### Calculated elastic constant C44, effective hole mass and electronic permittivity for crystals of space group I-4m2

Below are the elastic constant C44, effective hole mass and electronic permittivity for 7 crystals of space group I-4m2. All values were calculated with PBEsol using VASP 6.6.1.

```
crystal    C44 (GPa)  hole mass (mₑ)  electronic relative permittivity
Si2SnC3          172             0.4                               8.0
HfBN2Cl           14             1.0                               6.1
ScNbGe2O8         85             2.6                               5.1
YGa2N3            16             0.9                               7.0
Mg4CdS5           27             0.7                               4.5
Al2GaP3           61             0.3                               9.0
LaTaSi2O8         61             1.2                               4.3
```

Of all the crystals listed, Si2SnC3 has the highest elastic constant C44 (172 GPa) and HfBN2Cl the lowest (14 GPa). Comparing the electronic permittivity with the elastic constant C44 does not reveal any clear pattern here.